## Data brief: lattice parameter b, density and lattice parameter a of crystals of space group Pnma that contain bromine

This brief covers 6 crystals of space group Pnma that contain bromine. Their lattice parameter b, density and lattice parameter a were calculated with PET-OMat-S, run in UPET.

```
crystal,b (Å),density (g/cm³),a (Å)
BiBrO,3.9569,7.3,7.49
PbHBrO,4.1460,6.3,7.50
CsGeBr3,4.3385,4.1,10.05
CsSnBr3,4.5997,4.1,10.07
SrBr2,4.8014,3.8,11.56
BaBr2,5.0820,4.6,8.40
```

The lattice parameter b and the lattice parameter a broadly move together: crystals with a larger lattice parameter b generally have a larger lattice parameter a. BaBr2 and CsSnBr3 run against this: BaBr2 has the larger lattice parameter b (5.0820 Å against 4.5997 Å), yet its lattice parameter a is smaller, 8.40 Å against 10.07 Å. The lattice parameter b of BaBr2 is the largest in the table, at 5.0820 Å, and that of BiBrO the smallest, at 3.9569 Å.